Listed below are mean nearest-neighbour distance, bulk modulus and elastic constant C33 for 6 crystals that contain holmium. None of the values is measured, since all come from MACE-MPA-0 calculations in MACE 0.3.16.

| crystal | structure | mean nearest-neighbour distance (Å) | bulk modulus (GPa) | C33 (GPa) |
|---|---|---|---|---|
| HoScSb2 | R-3m | 2.989 | 63.5 | 100.2 |
| HoB2 | P6/mmm | 2.143 | 173.9 | 368.0 |
| HoIr2Sn2 | I4/mmm | 2.758 | 133.0 | 217.4 |
| HoOs2Sn2 | I4/mmm | 2.768 | 139.2 | 236.8 |
| HoGa3Cd2Co | P-4m2 | 2.712 | 74.3 | 109.1 |
| HoOs2Ge2 | I4/mmm | 2.618 | 150.8 | 226.1 |

Where the elastic constant C33 is higher, the bulk modulus is usually higher as well. A counterexample is found in HoOs2Sn2 and HoOs2Ge2. With 236.8 GPa against 226.1 GPa, HoOs2Sn2 has the higher elastic constant C33. With 139.2 GPa against 150.8 GPa, its bulk modulus is still lower than that of HoOs2Ge2.